This table summarizes density and volume per atom of 10 crystals of three elements, as computed at the PET-OMAD-S level with UPET 0.3.1. Mean atomic mass is derived from composition, not from the calculations.

```
crystal   structure  density (g/cm³)  volume per atom (Å³)  mean atomic mass (u)
IrSbS        Pmn2_1            10.09                18.977                   115
ZrTi3Ge2       I4mm             6.28                16.752                    63
ScAl3N4       P-43m             3.32                11.376                    23
Ti4C3O         Cmmm             5.17                 9.771                    30
Na2CuCl3      P-3m1             3.07                19.465                    36
BaSeO3       P2_1/m             5.12                17.139                    53
Zn5TeSe4      I-4m2             5.45                23.458                    77
Sr3SnO        Pm-3m             5.00                26.386                    80
KAg3Se2        C2/m             6.25                23.063                    87
La3AlN        Pm-3m             5.85                26.004                    92
```

The data show a tendency for density to be higher where mean atomic mass is higher. An exception is Sr3SnO, whose mean atomic mass of 80 u exceeds that of ZrTi3Ge2 (63 u), yet whose density (5.00 g/cm³) is lower than that of ZrTi3Ge2 (6.28 g/cm³). Although its atoms are heavier, Sr3SnO is the less dense of the two. The reason is its larger volume per atom, 26.386 Å³ against 16.752 Å³ for ZrTi3Ge2, since density equals mean atomic mass over volume per atom. Among all entries, IrSbS has the highest density at 10.09 g/cm³, while Na2CuCl3 has the lowest at 3.07 g/cm³.